Calculated band gap, mean nearest-neighbour distance, density and effective electron mass of crystals that contain bromine

Calculations with optB88-vdW, run in CP2K, provide the band gap, mean nearest-neighbour distance, density and effective electron mass of the 7 crystals that contain bromine below.

```json
[
  {"crystal": "Ti3Br4Cl2F6 (C2/m)", "band gap (eV)": 0.6, "mean nearest-neighbour distance (Å)": 2.1133, "density (g/cm³)": 3.0, "electron mass (mₑ)": 1.47},
  {"crystal": "Cd3BrCl3F2 (Fmm2)", "band gap (eV)": 2.3, "mean nearest-neighbour distance (Å)": 2.3874, "density (g/cm³)": 3.6, "electron mass (mₑ)": 0.31},
  {"crystal": "Cd3Br2Cl2F2 (Fmmm)", "band gap (eV)": 2.0, "mean nearest-neighbour distance (Å)": 2.4058, "density (g/cm³)": 3.8, "electron mass (mₑ)": 0.30},
  {"crystal": "BiBrO (P4/nmm)", "band gap (eV)": 2.1, "mean nearest-neighbour distance (Å)": 2.6635, "density (g/cm³)": 7.7, "electron mass (mₑ)": 0.36},
  {"crystal": "Cs2SnBr4Cl2 (I4/mmm)", "band gap (eV)": 1.0, "mean nearest-neighbour distance (Å)": 2.8730, "density (g/cm³)": 4.2, "electron mass (mₑ)": 0.37},
  {"crystal": "BiSbBr6 (R3)", "band gap (eV)": 2.3, "mean nearest-neighbour distance (Å)": 2.8823, "density (g/cm³)": 4.8, "electron mass (mₑ)": 0.68},
  {"crystal": "CsBr (CsCl type)", "band gap (eV)": 4.4, "mean nearest-neighbour distance (Å)": 3.7423, "density (g/cm³)": 4.4, "electron mass (mₑ)": 0.30}
]
```

The density ranges from 3.0 g/cm³ for Ti3Br4Cl2F6 to 7.7 g/cm³ for BiBrO. The table shows a tendency for the density to be higher when the mean nearest-neighbour distance is larger. CsBr runs against this trend. Its mean nearest-neighbour distance is larger than that of BiBrO (3.7423 Å against 2.6635 Å), yet its density is lower (4.4 g/cm³ against 7.7 g/cm³). The mean density is 3.6 g/cm³ for the 4 crystals that contain chlorine and 5.6 g/cm³ for all other entries.